**Results for point defects in crystals that contain silicon: distance to the site's neighbours and change in volume per atom**

For 13 point defects in crystals that contain silicon, the distance to the site's neighbours and change in volume per atom were calculated with PET-OMat-S+D3(BJ) using UPET, and the table gives the results.

```
crystal      crystal structure                                                              defect  mean distance to neighbours (Å)  change in volume (%)
CdCuAgSiTe4                I-4                                          Ga-doped, cell of 40 atoms                             2.62                 0.306
YSiTe3                   P-31m                                          Sb-doped, cell of 30 atoms                             2.54                −0.910
Co4Si3Ge                    R3                                          Mn-doped, cell of 32 atoms                             2.54                 0.348
Ti2Pt2SiGe               P-4m2                                          Cu-doped, cell of 48 atoms                             2.49                −0.721
SiGe2SnO8                 C2/m                                                            12.5% Cl                             2.48                19.049
SiPbC2                     R3m  In-doped, −1% biaxial strain in the (0001) plane, cell of 28 atoms                             2.18                −0.200
In2Si2O7                  C2/m                                          Zr-doped, cell of 44 atoms                             2.11                 0.108
SiGeN2O                   P2_1                                                               25% F                             2.04                 4.151
SnSiO4                      P2                                          Sb-doped, cell of 36 atoms                             1.98                −1.101
Si2GeN4                    R3m                                           O-doped, cell of 28 atoms                             1.97                −0.061
TiSiC2                    P3m1                                           V-doped, cell of 48 atoms                             1.93                −0.686
SiGe5N8                     Pm                                           C-doped, cell of 28 atoms                             1.89                 1.099
SiGeSnN4                    Pm                                          Al-doped, cell of 28 atoms                             1.84                −2.415
```

The distance to the site's neighbours and the change in volume per atom vary here without an evident connection.